# Results for crystals that contain tin: bulk modulus, Poisson's ratio and longitudinal speed of sound

Here I collect 9 crystals that contain tin together with their bulk modulus, Poisson's ratio and longitudinal speed of sound. All values come from my own HSE06 calculations in the unnamed plane-wave code.

| crystal | structure | bulk modulus (GPa) | Poisson's ratio | longitudinal speed of sound (km/s) |
|---|---|---|---|---|
| PdSn2 | fluorite | 90.6 | 0.38 | 3.8 |
| RhSn2 | fluorite | 117.8 | 0.37 | 4.3 |
| BaSnO3 | cubic perovskite | 159.8 | 0.24 | 6.4 |
| Ba2TiSnO6 | Fm-3m | 172.7 | 0.24 | 6.9 |
| CeSnO4 | R-3m | 215.8 | 0.36 | 6.4 |
| Ge3Sn3N8 | Imm2 | 217.9 | 0.25 | 7.4 |
| SiGe2Sn3N8 | Cm | 225.8 | 0.25 | 7.7 |
| Si2GeSn3N8 | Cm | 236.9 | 0.27 | 7.9 |
| Si3Sn3N8 | Imm2 | 244.7 | 0.27 | 8.2 |

Of the crystals in the table, Si3Sn3N8 has the highest bulk modulus (244.7 GPa) and PdSn2 the lowest (90.6 GPa). Broadly, I see bulk modulus and longitudinal speed of sound rising and falling together here, in the sense that a higher bulk modulus tends to come with a higher longitudinal speed of sound. I would point to CeSnO4 and Ba2TiSnO6 as a case that goes against this. Although CeSnO4 has the higher bulk modulus (215.8 GPa, compared with 172.7 GPa), its longitudinal speed of sound (6.4 km/s) is lower than that of Ba2TiSnO6 (6.9 km/s).

These calculations do not tell me whether all of these crystals can be made, and some of them exist only on paper.